## Molybdenum-doped crystals that contain oxygen: distance to the site's neighbours, substitution energy and gap between filled and empty levels

Given: the distance to the site's neighbours, substitution energy and gap between filled and empty levels of 10 molybdenum-doped crystals that contain oxygen, as calculated with PBE in VASP.

```
crystal     crystal structure                                                             defect  mean distance to neighbours (Å)  substitution energy (eV)  gap between filled and empty levels (eV)
Sc2AlInO6                  R3                                         Mo-doped, cell of 40 atoms                           2.1389                      0.43                                      1.35
ScAl2InO6                  R3                                         Mo-doped, cell of 40 atoms                           2.1282                      5.96                                      0.56
NbAlO4                   Cmmm  Mo-doped, +2% biaxial strain in the (001) plane, cell of 24 atoms                           1.9869                      2.67                                      0.24
MgTa2O6              P4_2/mnm                                         Mo-doped, cell of 36 atoms                           1.9909                      3.85                                      0.19
Sb2AsPO10                  C2                                         Mo-doped, cell of 28 atoms                           1.9718                     −1.90                                      0.11
TaNbO5                     Pm                                         Mo-doped, cell of 28 atoms                           1.9731                      3.06                                      0.06
Li2TaNbO6                 R-3                                         Mo-doped, cell of 40 atoms                           1.9605                      3.65                                      0.00
K2NbBiO6                Fm-3m                                         Mo-doped, cell of 40 atoms                           1.9296                      1.77                                      0.00
Ba3SrNb2O9              P-3m1                                         Mo-doped, cell of 30 atoms                           1.8901                      3.04                                      0.00
GaInO3                    R32                                         Mo-doped, cell of 40 atoms                           2.1233                      0.67                                      0.00
```

A near-equal distance to the site's neighbours (2.1282 Å against 2.1233 Å) does not give Mo-doped ScAl2InO6 and Mo-doped GaInO3 a similar gap between filled and empty levels. It is 0.56 eV for Mo-doped ScAl2InO6 and 0.00 eV for Mo-doped GaInO3. Crystals with a larger distance to the site's neighbours mostly have a larger gap between filled and empty levels. Mo-doped GaInO3 breaks this tendency: its distance to the site's neighbours is larger than that of Mo-doped Sb2AsPO10 (2.1233 Å against 1.9718 Å), yet its gap between filled and empty levels is smaller (0.00 eV against 0.11 eV). Split the table: 3 crystals contain aluminium, with a mean gap between filled and empty levels of 0.72 eV. The others average 0.05 eV. Defect energies here are for neutral defects, with atoms exchanged with the pure elements.